**Results for aluminium vacancies: defect formation energy and outward shift of the neighbours**

The table below lists the defect formation energy and outward shift of the neighbours of 7 aluminium vacancies, calculated with r2SCAN in VASP 6.6.1.

| crystal | crystal structure | defect | defect formation energy (eV) | mean outward shift of neighbours (Å) |
|---|---|---|---|---|
| GaAlN2 | P3m1 | Al vacancy (site 1 of 2), cell of 31 atoms | 8.99 | 0.2 |
| YAl3 | P6_3/mmc | Al vacancy, cell of 23 atoms | 1.76 | 0.0 |
| ZrAl2 | P6_3/mmc | Al vacancy (site 2 of 2), cell of 35 atoms | 2.34 | -0.2 |
| AlGa2InAs4 | Pm | Al vacancy, cell of 31 atoms | 3.96 | -0.2 |
| Sc3AlN4 | C2/m | Al vacancy, cell of 31 atoms | 8.17 | 0.2 |
| Al5InP6 | C222 | Al vacancy (site 3 of 3), cell of 23 atoms | 5.41 | 0.0 |
| V2AlC | P6_3/mmc | Al vacancy, cell of 31 atoms | 3.16 | 0.0 |

The defect formation energy ranges from 1.76 eV for the Al vacancy in YAl3 to 8.99 eV for the Al vacancy in GaAlN2. If you compare the outward shift of the neighbours and the defect formation energy column, you will see that a larger outward shift of the neighbours mostly goes with a higher defect formation energy. One exception is the Al vacancy in YAl3, whose outward shift of the neighbours of 0.0 Å is larger than the -0.2 Å of the Al vacancy in AlGa2InAs4, whilst its defect formation energy, 1.76 eV, is lower than 3.96 eV.

All defects here carry no charge. Their energies refer to atoms exchanged with the pure elements.